For 12 boron-doped crystals that contain carbon, the table gives the substitution energy, distance to the site's neighbours and change in volume per atom, all calculated in Quantum ESPRESSO at the PBE level.

```json
[
  {"crystal": "GePb2C", "crystal structure": "R3m", "defect": "B-doped, cell of 28 atoms", "substitution energy (eV)": -1.3, "mean distance to neighbours (Å)": 2.44, "change in volume (%)": -0.29},
  {"crystal": "Zr2SnC", "crystal structure": "P6_3/mmc", "defect": "B-doped, cell of 32 atoms", "substitution energy (eV)": 0.7, "mean distance to neighbours (Å)": 2.35, "change in volume (%)": 0.80},
  {"crystal": "Nb2AlC", "crystal structure": "R-3m", "defect": "B-doped, cell of 28 atoms", "substitution energy (eV)": 0.3, "mean distance to neighbours (Å)": 2.21, "change in volume (%)": 0.50},
  {"crystal": "WC", "crystal structure": "WC type", "defect": "B-doped, −3% biaxial strain in the (0001) plane, cell of 36 atoms", "substitution energy (eV)": 0.9, "mean distance to neighbours (Å)": 2.20, "change in volume (%)": 0.31},
  {"crystal": "Ti2C", "crystal structure": "R-3m", "defect": "B-doped, cell of 36 atoms", "substitution energy (eV)": 1.2, "mean distance to neighbours (Å)": 2.17, "change in volume (%)": 0.59},
  {"crystal": "Ge3C", "crystal structure": "P3m1", "defect": "B-doped, cell of 36 atoms", "substitution energy (eV)": -1.8, "mean distance to neighbours (Å)": 2.17, "change in volume (%)": -0.09},
  {"crystal": "Ti4CN3", "crystal structure": "P4/mmm", "defect": "B-doped, cell of 32 atoms", "substitution energy (eV)": 2.5, "mean distance to neighbours (Å)": 2.15, "change in volume (%)": 1.04},
  {"crystal": "TaC", "crystal structure": "zinc blende", "defect": "B-doped, cell of 32 atoms", "substitution energy (eV)": 1.1, "mean distance to neighbours (Å)": 2.15, "change in volume (%)": 0.63},
  {"crystal": "MoSi2C3", "crystal structure": "P3m1", "defect": "B-doped, cell of 48 atoms", "substitution energy (eV)": 0.4, "mean distance to neighbours (Å)": 2.11, "change in volume (%)": 0.47},
  {"crystal": "TaWSi2C4", "crystal structure": "P3m1", "defect": "B-doped, cell of 32 atoms", "substitution energy (eV)": 1.2, "mean distance to neighbours (Å)": 2.03, "change in volume (%)": 1.03},
  {"crystal": "TiSi4C5", "crystal structure": "R3m", "defect": "B-doped, cell of 40 atoms", "substitution energy (eV)": 1.9, "mean distance to neighbours (Å)": 1.99, "change in volume (%)": 1.13},
  {"crystal": "SiC", "crystal structure": "P6_3mc", "defect": "B-doped, cell of 48 atoms", "substitution energy (eV)": 2.1, "mean distance to neighbours (Å)": 1.95, "change in volume (%)": 0.91}
]
```

The change in volume per atom ranges from −0.29 % for B-doped GePb2C up to 1.13 % for B-doped TiSi4C5. In most cases, the crystals with a larger change in volume per atom also show a higher substitution energy.

Not every pair fits. The change in volume per atom of B-doped Zr2SnC is larger than that of B-doped Ti2C (0.80 % against 0.59 %), and still the substitution energy of B-doped Zr2SnC is lower (0.7 eV against 1.2 eV). The 4 crystals that contain silicon have a mean change in volume per atom of 0.89 %, the others one of 0.44 %.

These are neutral defects, with energies given for exchange of atoms with the pure elements.